Densities of states near the Fermi level for a set of crystals of the NiAs type

For this exercise we took 6 crystals of the NiAs type and calculated their densities of states near the Fermi level with RPBE, using Elk. The results are in the table. As a first step, done beforehand, the crystal structures had been relaxed with PBEsol. Note for beginners: the mean atomic mass was obtained from the chemical formula alone, not from the calculations.

| crystal | DOS within 0.2 eV of the Fermi level (states/eV per atom) | mean atomic mass (u) |
|---|---|---|
| MoN | 0.80 | 55.0 |
| TiTe | 0.63 | 87.7 |
| TiS | 0.57 | 40.0 |
| TiN | 0.35 | 30.9 |
| ZrN | 0.26 | 52.6 |
| HfN | 0.26 | 96.2 |

We looked for a trend between the mean atomic mass and the density of states near the Fermi level and did not find one in this table.